Here we look at 15 crystals with the cubic perovskite structure. For each one the table gives volume per atom and elastic constant C12, calculated with PBEsol using VASP 6.6.1.

```
crystal  volume per atom (Å³)  C12 (GPa)
CsSrBr3                 41.14          5
CsScBr3                 30.71         15
SrHfSe3                 27.24         36
KTaSe3                  25.74         34
KTaS3                   22.26         40
CsSnF3                  20.90         26
KMnF3                   14.62         44
CsSbO3                  14.15         69
ZnTlF3                  13.96         64
RbCuF3                  13.36         63
KTaO3                   12.71         78
KMgH3                   12.56         19
SrWO3                   12.54        106
RbAsO3                  11.66         56
YVO3                    10.72        145
```

For most crystals here, the volume per atom and the elastic constant C12 change in opposite directions. A larger volume per atom usually comes with a lower elastic constant C12. The tendency does not hold everywhere. Take KMnF3 and KMgH3. The volume per atom of KMnF3 is 14.62 Å³ and that of KMgH3 is 12.56 Å³, so KMnF3 has the larger volume per atom. Even so, the elastic constant C12 of KMnF3 is higher than that of KMgH3, 44 GPa compared with 19 GPa. KMgH3 has a volume per atom of 12.56 Å³ and SrWO3 one of 12.54 Å³, so the two are nearly equal in this respect. Their elastic constant C12 tells a different story: 19 GPa for KMgH3, 106 GPa for SrWO3.